**Calculated bulk modulus and formation energy of crystals of space group R3**

Here we collect 10 crystals of space group R3 together with their bulk modulus and formation energy. Every value was calculated with PET-OMat-S+D3(BJ), using UPET 0.3.1.

| crystal | bulk modulus (GPa) | formation energy (eV/atom) |
|---|---|---|
| BiSb3I12 | 11.3 | -0.7038 |
| ScAlCl6 | 18.5 | -2.1163 |
| Sr2CaGa3Si3H3 | 56.9 | -0.4578 |
| Hf3Si3N8 | 154.2 | -1.3191 |
| LuScCl6 | 14.9 | -2.5020 |
| AlGa4InN6 | 168.5 | -0.6571 |
| Sc2AlN3 | 151.3 | -1.7052 |
| SnPbI6 | 12.0 | -0.7627 |
| TiPbCl6 | 13.5 | -1.6760 |
| AlGaIn2S6 | 81.4 | -0.7640 |

Knowing the formation energy of a crystal in this table tells us little about its bulk modulus. Splitting the table in two, we find a mean formation energy of -2.1078 eV/atom for the 3 crystals that contain scandium and of -0.9058 eV/atom for the rest.